For each of 17 crystals with the cubic perovskite structure, the maximum zone-centre phonon frequency without LO shift, Poisson's ratio and lattice parameter a were calculated using PET-OMAD-S as implemented in UPET 0.3.1, and the results are collected in the following table.

| crystal | max. phonon at Γ, no LO shift (cm⁻¹) | Poisson's ratio | a (Å) |
|---|---|---|---|
| BaSnO3 | 606.4 | 0.2333 | 4.1258 |
| CsCaF3 | 360.7 | 0.2612 | 4.4904 |
| SrZrO3 | 555.9 | 0.2617 | 4.1278 |
| BaPbO3 | 556.2 | 0.2635 | 4.2958 |
| BaTaO3 | 561.0 | 0.2879 | 4.0747 |
| RbZnF3 | 371.3 | 0.2903 | 4.1077 |
| KZnF3 | 415.0 | 0.2960 | 4.0539 |
| RbCdCl3 | 248.4 | 0.3116 | 5.1735 |
| CsCdF3 | 375.6 | 0.3161 | 4.4644 |
| KCdCl3 | 255.3 | 0.3241 | 5.1564 |
| BaWO3 | 574.3 | 0.3254 | 4.0286 |
| RbPbI3 | 79.1 | 0.3270 | 6.2354 |
| LaGaSe3 | 230.4 | 0.3309 | 4.9597 |
| CsPbBr3 | 97.1 | 0.3360 | 5.8728 |
| YAlRh3 | 519.3 | 0.3629 | 4.4521 |
| SrWO3 | 662.1 | 0.3669 | 3.9714 |
| CaWO3 | 703.0 | 0.4112 | 3.9358 |

There is a general tendency for the lattice parameter a to decrease as the maximum zone-centre phonon frequency without LO shift increases. BaSnO3 and KZnF3 depart from this trend: BaSnO3 has the higher maximum zone-centre phonon frequency without LO shift (606.4 cm⁻¹ against 415.0 cm⁻¹), yet its lattice parameter a is larger (4.1258 Å against 4.0539 Å).